## Lattice parameter a, density and bulk modulus, computed for crystals of the Cu3Au type

We calculated lattice parameter a, density and bulk modulus for 8 crystals of the Cu3Au type with PBE, using Quantum ESPRESSO, and put the results in the table below.

```json
[
  {"crystal": "Li3Cd", "a (Å)": 4.21, "density (g/cm³)": 2.97, "bulk modulus (GPa)": 22},
  {"crystal": "FeNi3", "a (Å)": 3.55, "density (g/cm³)": 8.64, "bulk modulus (GPa)": 198},
  {"crystal": "ScAl3", "a (Å)": 4.10, "density (g/cm³)": 3.03, "bulk modulus (GPa)": 86},
  {"crystal": "Pd3Pt", "a (Å)": 3.95, "density (g/cm³)": 13.89, "bulk modulus (GPa)": 191},
  {"crystal": "FePd3", "a (Å)": 3.89, "density (g/cm³)": 10.57, "bulk modulus (GPa)": 171},
  {"crystal": "CoAg3", "a (Å)": 4.04, "density (g/cm³)": 9.64, "bulk modulus (GPa)": 97},
  {"crystal": "ScIn3", "a (Å)": 4.54, "density (g/cm³)": 6.93, "bulk modulus (GPa)": 56},
  {"crystal": "FePt3", "a (Å)": 3.91, "density (g/cm³)": 17.78, "bulk modulus (GPa)": 231}
]
```

Crystals with a higher bulk modulus mostly have a smaller lattice parameter a. It doesn't hold for Pd3Pt compared with FePd3. Its bulk modulus is higher (191 GPa against 171 GPa), yet its lattice parameter a, at 3.95 Å, is larger than that of FePd3, at 3.89 Å.